Films with (110) faces: band gap, electron affinity and ionisation energy

This table reports calculated band gap, electron affinity and ionisation energy for 13 films with (110) faces. The calculations were made with HSE06@PBE in GPAW. All structures had first been relaxed using PBEsol.

```
crystal          crystal structure                     film  band gap (eV)  electron affinity (eV)  ionisation energy (eV)
KF(110)                  rock salt                   15.0 Å          6.669                   0.753                   7.422
CsF(110)                 rock salt                   12.6 Å          6.199                   0.647                   6.846
ZnBeO2(110)                  I-42d                    9.0 Å          4.580                   3.241                   7.820
Li2S(110)             antifluorite                    8.0 Å          4.503                   1.573                   6.077
Rb3I2Br(110)                P4/mmm                   12.1 Å          4.325                   1.432                   5.756
MgSiN2(110)                      –  10 Å, Mg at the surface          3.954                   2.296                   6.250
BeSe(110)              zinc blende                   10.9 Å          3.222                   3.249                   6.471
Mg2Si3GeN6(110)                  –  10 Å, Ge at the surface          3.173                   2.870                   6.043
MgZnO2(110)                 P4/mmm                    6.4 Å          2.893                   2.934                   5.827
Be3Te2Se(110)                    –  12 Å, Se at the surface          2.358                   3.209                   5.568
ZnCdTeSe(110)                    –   9 Å, Se at the surface          1.992                   3.920                   5.912
GaAs(110)                        –  10 Å, As at the surface          1.369                   3.944                   5.312
Ga5Sb2As3(110)                   –  10 Å, Sb at the surface          0.904                   3.863                   4.767
```

At 6.669 eV, the band gap of KF(110) is the largest in the set. The smallest band gap belongs to Ga5Sb2As3(110), with 0.904 eV. Where one crystal has a higher ionisation energy than another, its band gap is in most cases larger too. The tendency does not hold for Mg2Si3GeN6(110) and Rb3I2Br(110). The ionisation energy is 6.043 eV for Mg2Si3GeN6(110) and 5.756 eV for Rb3I2Br(110), so it is higher for Mg2Si3GeN6(110), whereas the band gap of Mg2Si3GeN6(110) (3.173 eV) is smaller than that of Rb3I2Br(110) (4.325 eV). Another case I found runs against the trend as well. For BeSe(110) the ionisation energy is 6.471 eV and for Li2S(110) it is 6.077 eV, so BeSe(110) has the higher ionisation energy. Even so, the band gap of BeSe(110), 3.222 eV, is smaller than that of Li2S(110), 4.503 eV.